### Calculated surface energy, work function and density of states near the Fermi level of films that contain phosphorus

The table lists the surface energy, work function and density of states near the Fermi level of 8 films that contain phosphorus. All values were calculated with PBE in VASP 6.6.1.

```json
[
  {"crystal": "BaGaCuP2(100)", "crystal structure": "I-4m2", "film": "5.9 Å", "surface energy (J/m²)": 0.75, "work function (eV)": 3.735, "DOS within 0.2 eV of the Fermi level (states/eV per atom)": 0.3},
  {"crystal": "In6Sb5P(10-10)", "crystal structure": "P-3m1", "film": "7.3 Å", "surface energy (J/m²)": 0.29, "work function (eV)": 4.071, "DOS within 0.2 eV of the Fermi level (states/eV per atom)": 0.4},
  {"crystal": "NiMoP2(10-10)", "crystal structure": "P6_3/mmc", "film": "14.5 Å", "surface energy (J/m²)": 1.61, "work function (eV)": 4.892, "DOS within 0.2 eV of the Fermi level (states/eV per atom)": 0.5},
  {"crystal": "VCoP2(11-20)", "crystal structure": "P6_3/mmc", "film": "4.9 Å", "surface energy (J/m²)": 1.81, "work function (eV)": 4.893, "DOS within 0.2 eV of the Fermi level (states/eV per atom)": 0.5},
  {"crystal": "MnRuP2(010)", "crystal structure": "Pmc2_1", "film": "18.3 Å", "surface energy (J/m²)": 2.30, "work function (eV)": 4.212, "DOS within 0.2 eV of the Fermi level (states/eV per atom)": 0.6},
  {"crystal": "Mo2AsP(100)", "crystal structure": "Pmn2_1", "film": "6.6 Å", "surface energy (J/m²)": 1.72, "work function (eV)": 4.396, "DOS within 0.2 eV of the Fermi level (states/eV per atom)": 0.8},
  {"crystal": "Ni3P2Cl2(010)", "crystal structure": "C2/m", "film": "4.7 Å", "surface energy (J/m²)": 0.37, "work function (eV)": 4.947, "DOS within 0.2 eV of the Fermi level (states/eV per atom)": 0.8},
  {"crystal": "CoReP(010)", "crystal structure": "Pnma", "film": "7.6 Å", "surface energy (J/m²)": 2.22, "work function (eV)": 5.039, "DOS within 0.2 eV of the Fermi level (states/eV per atom)": 0.9}
]
```

The highest density of states near the Fermi level in the table belongs to CoReP(010) (0.9 states/eV per atom). The lowest density of states near the Fermi level belongs to BaGaCuP2(100) (0.3 states/eV per atom). A trend links the two properties. When the work function is larger, the density of states near the Fermi level is usually higher as well. VCoP2(11-20) and Mo2AsP(100) go against this trend. The work function of VCoP2(11-20) is larger (4.893 eV against 4.396 eV). Yet its density of states near the Fermi level is lower: 0.5 states/eV per atom against 0.8 states/eV per atom.